**Crystals that contain zirconium: elastic constant C44, elastic constant C13, elastic constant C33 and longitudinal speed of sound**

For 16 crystals that contain zirconium we calculated the elastic constant C44, elastic constant C13, elastic constant C33 and longitudinal speed of sound with PBE, using the unnamed plane-wave code. The results are collected in the table below.

```
crystal     structure  C44 (GPa)  C13 (GPa)  C33 (GPa)  longitudinal speed of sound (km/s)
Zr3NbB8        P6/mmm        247     141.79      415.9                               9.332
ZrTaN2          P-3m1        167     140.47      604.2                               6.882
ZrHfSiGeO8        I-4         69     133.25      291.9                               7.091
Zr2SiGeO8         I-4         67     131.27      282.7                               7.740
ZrHf5N6         P-62m        119     118.26      534.3                               6.121
Zr3NbO8        I4/mmm         63     113.99      495.8                               7.749
ZrHfN2         P4/nmm        118     112.00      542.1                               6.671
ZrNiP2         P4/nmm         81     109.50      245.1                               6.568
Zr2GeSnO8       I-42m         33     107.03      262.8                               6.569
ZrHfC2         P4/mmm        161     104.01      480.0                               6.927
KLaZr2O6       P4/mmm         68      93.79      319.7                               7.088
Ba2ZrSnO6      P4/mmm         86      79.57      274.6                               6.355
Ba3Zr2O7       I4/mmm         53      68.48      205.0                               5.875
ZrSnTe         P4/nmm         52      43.61      163.9                               4.517
ZrGeTe         P4/nmm         47      38.39       19.3                               3.370
ZrSiTe         P4/nmm         22      17.64       19.5                               3.706
```

At 9.332 km/s, the longitudinal speed of sound of Zr3NbB8 is the highest in the set. The lowest value, 3.370 km/s, belongs to ZrGeTe. Crystals with a higher longitudinal speed of sound generally have a higher elastic constant C13 as well.

This tendency is not without exceptions. KLaZr2O6 has a higher longitudinal speed of sound than ZrHf5N6 (7.088 km/s against 6.121 km/s), yet its elastic constant C13 is lower (93.79 GPa against 118.26 GPa). The longitudinal speed of sound does not follow a single direction in the series ZrSiTe 3.706 km/s, ZrGeTe 3.370 km/s, ZrSnTe 4.517 km/s, although all other elements are kept the same. The mean longitudinal speed of sound is 3.864 km/s for the 3 crystals that contain tellurium and 6.998 km/s for those that do not.